Runs in VASP with PBEsol+U gave the work function and density of states near the Fermi level of the 8 films that contain titanium listed in the table. Geometry: relaxed with PBEsol prior to the calculations recorded here.

| crystal | crystal structure | film | work function (eV) | DOS within 0.2 eV of the Fermi level (states/eV per atom) |
|---|---|---|---|---|
| Ti2CO(11-20) | R-3m | 9.0 Å | 3.270 | 0.345 |
| TiO(11-20) | WC type | 8.4 Å | 4.032 | 0.692 |
| TiNbO4(100) | – | 10 Å, O at the surface | 4.806 | 0.314 |
| Ti3Nb3Se2O10(100) | – | 10 Å, Se at the surface | 5.099 | 0.323 |
| TiIr2WO8(001) | Immm | 9.8 Å | 5.215 | 0.319 |
| Ti3Nb3S2O10(100) | – | 10 Å, S at the surface | 5.292 | 0.344 |
| TiRuO4(100) | Cmmm | 9.7 Å | 5.822 | 0.523 |
| TiIrO4(100) | Cmmm | 12.8 Å | 5.910 | 0.476 |

No clear relation between the work function and the density of states near the Fermi level was seen in this table. Averaged over the 3 crystals that contain niobium, the density of states near the Fermi level was 0.327 states/eV per atom, against 0.471 states/eV per atom for the rest. At the top of the range for density of states near the Fermi level stood TiO(11-20) with 0.692 states/eV per atom, and at the bottom stood TiNbO4(100) with 0.314 states/eV per atom.